### Crystals that contain boron: calculated density, elastic constant C33, Poisson's ratio and elastic constant C44

Using VASP with r2SCAN, we calculated the density, elastic constant C33, Poisson's ratio and elastic constant C44 of 7 crystals that contain boron, and the results are collected in the table.

| crystal | structure | density (g/cm³) | C33 (GPa) | Poisson's ratio | C44 (GPa) |
|---|---|---|---|---|---|
| TiB2 | P6/mmm | 4.5 | 468.4 | 0.1191 | 263.55 |
| B2PN | P3m1 | 3.1 | 680.8 | 0.1622 | 177.46 |
| Ga5BAs6 | P3m1 | 5.3 | 175.2 | 0.2350 | 46.74 |
| AlB2PN2 | P3m1 | 3.1 | 552.7 | 0.2375 | 140.58 |
| AlInB2N4 | P-4m2 | 5.0 | 483.2 | 0.2561 | 148.37 |
| GaB2PN2 | P3m1 | 4.3 | 546.6 | 0.2703 | 139.16 |
| Cd3BN3 | P4/mmm | 6.8 | 183.7 | 0.3660 | 25.49 |

Density and elastic constant C33 tend to move in opposite directions here: where the density is higher, the elastic constant C33 is usually lower. Consider AlInB2N4 and TiB2. Although the density of AlInB2N4 is higher (5.0 g/cm³ against 4.5 g/cm³), its elastic constant C33 is higher: 483.2 GPa against 468.4 GPa. Averaged over the 3 crystals that contain phosphorus, the density is 3.5 g/cm³. For the rest, it is 5.4 g/cm³.